Calculated phonon-limited resistivity at 300 K and elastic constant C12 for crystals with the bcc structure

The table lists the phonon-limited resistivity at 300 K and elastic constant C12 of 8 crystals with the bcc structure, calculated with PBEsol in the unnamed plane-wave code.

| crystal | resistivity from phonons at 300 K (μΩ cm) | C12 (GPa) |
|---|---|---|
| Ba | 30.3 | 8 |
| Sr | 20.8 | 12 |
| Nb | 16.4 | 140 |
| Ta | 12.5 | 167 |
| Li | 11.1 | 13 |
| K | 5.9 | 4 |
| Mo | 5.3 | 173 |
| Na | 3.6 | 7 |

The phonon-limited resistivity at 300 K peaks at 30.3 μΩ cm for Ba and bottoms out at 3.6 μΩ cm for Na. Sorting by the elastic constant C12 leaves the phonon-limited resistivity at 300 K without any clear pattern.